Below are the density of states near the Fermi level and interlayer binding energy of 6 sheets that contain niobium, as calculated using PBE+D3(BJ) in GPAW 26.7.0.

```
crystal	form	DOS within 0.2 eV of the Fermi level (states/eV per atom)	binding energy of the two layers (J/m²)
NbSO	turned 180°, O over a hollow	1.20	0.455
NbS2	parallel, S over a deeper S	0.58	0.567
NbBrN	turned 180°, Br over N	1.22	0.413
NbSe2	parallel, Se over Se	0.89	0.398
NbIN	turned 180°, I over N	0.57	0.491
NbSeS	parallel, Se over Nb	0.87	0.542
```

Of the crystals listed, NbBrN has the highest density of states near the Fermi level (1.22 states/eV per atom) and NbIN the lowest (0.57 states/eV per atom). On the whole, crystals with a higher density of states near the Fermi level have a lower interlayer binding energy. NbSO and NbSe2 are an exception: the density of states near the Fermi level of NbSO is higher (1.20 states/eV per atom against 0.89 states/eV per atom), but its interlayer binding energy of 0.455 J/m² is higher than that of NbSe2 (0.398 J/m²).